# Elastic constant C11, elastic constant C33 and transverse speed of sound of crystals that contain lead

Here you find calculated elastic constant C11, elastic constant C33 and transverse speed of sound for 9 crystals that contain lead. The method is PET-MAD-S 1.6, and the program is UPET.

| crystal | structure | C11 (GPa) | C33 (GPa) | transverse speed of sound (km/s) |
|---|---|---|---|---|
| Li2HgPbTe4 | I-42m | 33.29 | 30.37 | 1.21 |
| Na2SrPbS4 | I-42m | 63.21 | 48.32 | 1.72 |
| Y3Ag3SiPb2 | P-62m | 124.67 | 127.58 | 2.24 |
| GeSn6Pb9 | R3m | 58.88 | 61.42 | 1.40 |
| Pb4TeSe3 | R3m | 33.61 | 31.40 | 1.16 |
| BeAg2PbS4 | I-42m | 70.49 | 90.11 | 1.88 |
| ZnCdSnPbAs4 | I-4 | 74.68 | 76.99 | 2.04 |
| Pt5PbSb | P4/mmm | 190.53 | 183.59 | 1.38 |
| HgPbBi2 | P3m1 | 53.25 | 47.92 | 0.88 |

Crystals with a higher elastic constant C11 tend to have a higher transverse speed of sound as well. Take Pt5PbSb and BeAg2PbS4. The elastic constant C11 of Pt5PbSb is higher (190.53 GPa vs. 70.49 GPa), but its transverse speed of sound is lower (1.38 km/s vs. 1.88 km/s). This goes against the trend. The transverse speed of sound spans from 0.88 km/s for HgPbBi2 to 2.24 km/s for Y3Ag3SiPb2.